### Survey of films with (010) faces that contain oxygen with respect to ionisation energy, electron affinity and minimum direct gap

The table below lists the ionisation energy, electron affinity and minimum direct gap of 10 films with (010) faces that contain oxygen, calculated with WC in SIESTA 5.4.2. All calculations were performed on structures that had been relaxed beforehand with PBEsol.

| crystal | crystal structure | film | ionisation energy (eV) | electron affinity (eV) | minimum direct gap (eV) |
|---|---|---|---|---|---|
| LaYO3(010) | P2_1/m | 7.5 Å | 4.09 | 0.7 | 3.682 |
| LaLuY2O6(010) | – | 8 Å, Lu at the surface | 4.46 | 1.5 | 3.160 |
| Ti2N2O(010) | Cmc2_1 | 6.0 Å | 4.61 | 2.3 | 2.296 |
| LaY2ScO6(010) | – | 8 Å, Sc at the surface | 4.74 | 1.7 | 3.170 |
| Ba2LaNbO6(010) | C2/m | 12.1 Å | 4.77 | 1.8 | 3.006 |
| La2ScInO6(010) | P2_1/c | 11.7 Å | 5.60 | 2.7 | 2.996 |
| Li4SiGeO6(010) | Cm | 9.5 Å | 5.95 | 1.8 | 4.277 |
| AlHO2(010) | Pnma | 7.1 Å | 6.59 | 2.6 | 3.971 |
| ZrTiO4(010) | P2_1/m | 7.2 Å | 6.94 | 3.7 | 3.301 |
| TiGeO4(010) | Cmmm | 12.9 Å | 7.72 | 6.4 | 1.295 |

At the two ends of the range in electron affinity are LaYO3(010), with 0.7 eV, and TiGeO4(010), with 6.4 eV. There is a general tendency for the electron affinity to be larger in crystals with a higher ionisation energy. One departure from the trend concerns Ba2LaNbO6(010) and Ti2N2O(010). With an ionisation energy of 4.77 eV, Ba2LaNbO6(010) lies above Ti2N2O(010) at 4.61 eV, but its electron affinity, 1.8 eV, is smaller than that of Ti2N2O(010), 2.3 eV. Among the crystals in the table, 3 contain titanium. Their mean electron affinity is 4.1 eV, while that of the rest is 1.8 eV.